# Results for point defects in crystals that contain titanium: density of states near the Fermi level, distance to the site's neighbours and change in volume per atom

Calculations with PBEsol, performed in VASP, provide the density of states near the Fermi level, distance to the site's neighbours and change in volume per atom of the 16 point defects in crystals that contain titanium tabulated below.

| crystal | crystal structure | defect | DOS within 0.4 eV of the Fermi level (states/eV per atom) | mean distance to neighbours (Å) | change in volume (%) |
|---|---|---|---|---|---|
| TiPt8 | I4/mmm | 6.25% Ni | 0.868 | 2.73 | -1.452 |
| TiNbAlC | P-3m1 | 12.5% V | 0.357 | 2.05 | -1.177 |
| Ti3Sb | Pm-3n | 12.5% Ga | 1.461 | 2.82 | -0.978 |
| TiAl2Co2 | I4mm | 10% Ge | 0.789 | 2.43 | 0.093 |
| HfTi4N5 | C2/m | C-doped, cell of 30 atoms | 0.376 | 2.12 | 0.459 |
| Zr3Ti2Si3 | P6_3/mcm | Ag-doped, cell of 32 atoms | 0.613 | 2.76 | 0.464 |
| Ti4AlSi3 | I4/mmm | As-doped, cell of 32 atoms | 0.629 | 2.76 | 0.628 |
| TiNiSi4 | P4/mmm | Cu-doped, cell of 24 atoms | 0.304 | 2.39 | 0.640 |
| TiSi2 | Fddd | 6.25% Ga | 0.395 | 2.68 | 1.039 |
| TiNbPb2O6 | P4/mmm | F-doped, cell of 30 atoms | 0.322 | 2.10 | 1.057 |
| TiCo2 | cubic Laves | Zr-doped, cell of 24 atoms | 1.377 | 2.80 | 1.548 |
| ZrTi2PtSi4 | Pm | Au-doped, cell of 32 atoms | 0.584 | 2.69 | 1.597 |
| YTiSi | P4/nmm | 25% Al | 1.164 | 2.88 | 2.188 |
| TiO | NiAs type | Pb-doped, cell of 36 atoms | 0.462 | 2.47 | 4.771 |
| Hf2Ti3CN4 | R3m | 25% S | 0.386 | 2.58 | 10.433 |
| HfTi2CN2 | Immm | 25% Bi | 0.360 | 2.39 | 11.491 |

The density of states near the Fermi level ranges from 0.304 states/eV per atom for Cu-doped TiNiSi4 to 1.461 states/eV per atom for Ti3Sb with 12.5% Ga. The data suggest that distance to the site's neighbours and density of states near the Fermi level are linked, in the sense that a higher density of states near the Fermi level is mostly found together with a larger distance to the site's neighbours. The trend does not hold for all pairs. The distance to the site's neighbours of TiSi2 with 6.25% Ga is larger than that of TiAl2Co2 with 10% Ge (2.68 Å against 2.43 Å), but its density of states near the Fermi level is lower (0.395 states/eV per atom against 0.789 states/eV per atom). Another case of this kind concerns Cu-doped TiNiSi4 and TiNbAlC with 12.5% V. The distance to the site's neighbours of Cu-doped TiNiSi4, at 2.39 Å, is larger than the 2.05 Å found for TiNbAlC with 12.5% V. Nevertheless, its density of states near the Fermi level is lower, with 0.304 states/eV per atom compared with 0.357 states/eV per atom. Separating out the 3 crystals that contain carbon gives a mean density of states near the Fermi level of 0.368 states/eV per atom for this subset and 0.719 states/eV per atom for the others.